Minimum direct gaps of crystals of space group P4/mmm that contain nitrogen

Here are 15 crystals of space group P4/mmm that contain nitrogen with their minimum direct gaps. The values were calculated with PBE, using Quantum ESPRESSO 7.5. Before these calculations, the structures were relaxed with PBEsol, which is a different method from the one used for the values here. Unlike the other columns, the mean atomic mass is simply worked out from the formula and is not a computed result.

```
crystal    minimum direct gap (eV)  mean atomic mass (u)
Al2GaInN4                    2.375                    37
Al3InN4                      3.215                    31
Al7InN8                      3.664                    26
Sc2InN3                      0.362                    41
Sc5InN6                      0.161                    35
ScInN2                       0.966                    47
ScAl2InN4                    1.046                    34
Al5InN6                      3.501                    28
Sc3InN4                      0.341                    38
GaAlN2                       2.285                    31
Lu3InN4                      0.589                    87
YAl2InN4                     0.924                    39
Na4BN2Cl                     1.092                    21
Li4BN2Cl                     2.612                    13
Y3InN4                       0.483                    55
```

- On the whole, the mean atomic mass goes down as the minimum direct gap goes up: where the minimum direct gap is larger, the mean atomic mass is mostly lower.
- An example that does not fit is ScInN2, whose minimum direct gap of 0.966 eV is larger than the 0.161 eV of Sc5InN6, while its mean atomic mass, at 47 u, is higher than the 35 u of Sc5InN6.
- Al3InN4 and Na4BN2Cl go against the trend as well. The minimum direct gap of Al3InN4 is larger (3.215 eV compared with 1.092 eV), but its mean atomic mass (31 u) is higher than that of Na4BN2Cl (21 u).
- The 7 crystals that contain aluminium have a mean minimum direct gap of 2.430 eV, the others one of 0.826 eV.